Estimated Vickers hardness, formation energy and Poisson's ratio for a set of crystals that contain aluminium

Below are 12 crystals that contain aluminium with their estimated Vickers hardness, formation energy and Poisson's ratio. I computed every value in UPET 0.3.1 at the PET-MAD-S 1.6 level.

| crystal | estimated Vickers hardness (GPa) | formation energy (eV/atom) | Poisson's ratio |
|---|---|---|---|
| Al5B2As5P2 (R3m) | 7.9 | -0.34 | 0.24 |
| Al5GaP6 (P31m) | 7.3 | -0.69 | 0.25 |
| Al2Ga4As3P3 (P1) | 6.6 | -0.53 | 0.25 |
| AlGa2Sb2As (C222_1) | 4.9 | -0.32 | 0.25 |
| Al5InSb2As4 (Pm) | 4.8 | -0.42 | 0.27 |
| Al2GaSb2As (Imm2) | 4.7 | -0.32 | 0.26 |
| Al3GaSb3As (R3m) | 4.5 | -0.31 | 0.27 |
| Al2In3Sb2P3 (Cm) | 4.5 | -0.35 | 0.28 |
| Al6Sb5As (Cm) | 4.4 | -0.30 | 0.27 |
| AlIn3SbP3 (Amm2) | 4.3 | -0.36 | 0.30 |
| Al2In3Sb3As2 (Imm2) | 3.9 | -0.31 | 0.29 |
| AlIn2Sb2N (I-4m2) | 3.8 | 0.04 | 0.33 |

On the whole, a higher formation energy goes with a lower estimated Vickers hardness in this table. This does not hold for AlGa2Sb2As and AlIn3SbP3: AlGa2Sb2As has the higher formation energy of the two, -0.32 eV/atom against -0.36 eV/atom, and still the higher estimated Vickers hardness, 4.9 GPa against 4.3 GPa. Al5B2As5P2 is a further exception when compared with Al5InSb2As4. Its formation energy of -0.34 eV/atom is higher than the -0.42 eV/atom of Al5InSb2As4, and still its estimated Vickers hardness of 7.9 GPa is higher than the 4.8 GPa of Al5InSb2As4.

Whether each of these crystals can be made is not something these calculations can tell. A few exist only on paper.